We ran r2SCAN calculations in VASP for 11 crystals of space group R-3m and report their elastic constant C12 and effective electron mass in the following table.

```
crystal	C12 (GPa)	electron mass (mₑ)
LaTlTe2	16.3	0.78
ScCuSe2	27.3	0.75
GaCuO2	89.9	0.48
CaCN2	38.6	0.59
LaTlSe2	23.2	1.25
GaAgO2	94.0	0.35
AgHF2	43.3	0.56
LaTlS2	27.7	1.05
K4CdP2	10.8	0.29
Ca3MgC4N8	40.4	0.59
MgHgS2	26.2	0.29
```

We see no clear connection between the effective electron mass and the elastic constant C12 among these crystals.